Mean nearest-neighbour distance, minimum direct gap and formation energy of crystals that contain hafnium

For 16 crystals that contain hafnium, the mean nearest-neighbour distance, minimum direct gap and formation energy were calculated with r2SCAN+D3(BJ) using the unnamed code, and the results are collected in the table below.

| crystal | structure | mean nearest-neighbour distance (Å) | minimum direct gap (eV) | formation energy (eV/atom) |
|---|---|---|---|---|
| HfSn2Se2S4 | C2/m | 2.593 | 0.9 | -0.891 |
| Hf3SeS5 | R3 | 2.552 | 1.8 | -1.835 |
| HfO2 | P2_1/c | 2.072 | 4.7 | -3.837 |
| HfSeS | P2/m | 2.583 | 1.1 | -1.719 |
| Ba2HfO4 | I4/mmm | 2.243 | 4.0 | -3.473 |
| Hf2SeS3 | Cm | 2.558 | 1.2 | -1.806 |
| HfPtSe3S | P3m1 | 2.545 | 1.3 | -1.078 |
| LaHf2CuO6 | P4/mmm | 2.188 | 1.6 | -3.088 |
| HfTiSe6 | Pm | 2.493 | 0.6 | -1.064 |
| Hf3TiO8 | Pmm2 | 1.988 | 3.3 | -3.629 |
| HfPtS4 | P2/m | 2.439 | 1.2 | -1.114 |
| HfTiSe2S2 | P2/m | 2.502 | 0.4 | -1.574 |
| KHf2BiO6 | C2/m | 2.082 | 3.7 | -2.722 |
| Hf2InPt2Sb | I-42d | 2.726 | 1.0 | -1.030 |
| MgHfSi2O7 | C2 | 1.699 | 5.5 | -3.282 |
| Hf3Se5S | Cm | 2.620 | 1.1 | -1.608 |

- Hf2InPt2Sb has the largest mean nearest-neighbour distance in the table, at 2.726 Å, whereas the smallest mean nearest-neighbour distance belongs to MgHfSi2O7, at 1.699 Å.
- As the mean nearest-neighbour distance becomes larger, the formation energy mostly becomes higher too, with some exceptions.
- The trend does not hold everywhere. Compare HfSeS and HfTiSe6, with a mean nearest-neighbour distance of 2.583 Å and 2.493 Å respectively. Although HfSeS has the larger mean nearest-neighbour distance, its formation energy of -1.719 eV/atom is lower than the -1.064 eV/atom found for HfTiSe6.